Computed values of net spin moment per atom and density for crystals that contain copper

For 10 crystals that contain copper, the net spin moment per atom and density given below were calculated with PBEsol, using VASP.

| crystal | structure | net moment per atom (μB) | density (g/cm³) |
|---|---|---|---|
| CoCuW6 | Pm-3 | 0.15 | 17.442 |
| CoCu4Ag | Pm | 0.22 | 9.601 |
| Co4Ni5Cu3 | Pmm2 | 0.77 | 9.373 |
| CoCuAg2Sn2 | Immm | 0.13 | 9.222 |
| MnCu3 | Cu3Au type | 0.97 | 8.487 |
| CoNi3Cu8 | Pm-3m | 0.10 | 7.842 |
| MnCuP | P-62m | 0.50 | 7.287 |
| NiCu5O8 | R-3m | 0.22 | 6.116 |
| SrFeCuO3 | P2/m | 0.50 | 5.155 |
| Mg5CuO6 | Cmmm | 0.04 | 4.186 |

The values show no systematic dependence of the net spin moment per atom on the density. The density is highest for CoCuW6, at 17.442 g/cm³, and lowest for Mg5CuO6, at 4.186 g/cm³. Co4Ni5Cu3 and CoCuAg2Sn2 have nearly the same density (9.373 g/cm³ and 9.222 g/cm³) but clearly different values of net spin moment per atom (0.77 μB and 0.13 μB).